For a first look at crystals that contain arsenic, the table shows the mean nearest-neighbour distances of 10 of them, as calculated with PBEsol in VASP 6.6.1. The mean atomic mass in the table is not a result of the calculations. It follows directly from the chemical formula.

```
crystal    structure  mean nearest-neighbour distance (Å)  mean atomic mass (u)
Au5As            R32                               2.8812                176.63
Tl4As3          R-3m                               2.8754                148.90
GdAs        P6_3/mmc                               2.8450                116.09
In5Sb3AsP        R3m                               2.6836                104.53
CsFe2As2      I4/mmm                               2.5631                 78.89
Al4Sb2AsP      P-42m                               2.4863                 57.17
Ga2Rh5As        Pbam                               2.4557                 91.11
MnAs        P6_3/mmc                               2.4295                 64.93
In2BAs2P       I-4m2                               2.3577                 70.21
GaInBAs3        P3m1                               2.2987                 70.02
```

Crystals with a larger mean nearest-neighbour distance mostly have a higher mean atomic mass as well. Here is one case that does not fit: the mean nearest-neighbour distance is 2.4863 Å for Al4Sb2AsP and 2.3577 Å for In2BAs2P, while the mean atomic mass is 57.17 u for Al4Sb2AsP and 70.21 u for In2BAs2P, so Al4Sb2AsP has the lower mean atomic mass of the two. The largest mean nearest-neighbour distance belongs to Au5As (2.8812 Å), and the smallest to GaInBAs3 (2.2987 Å).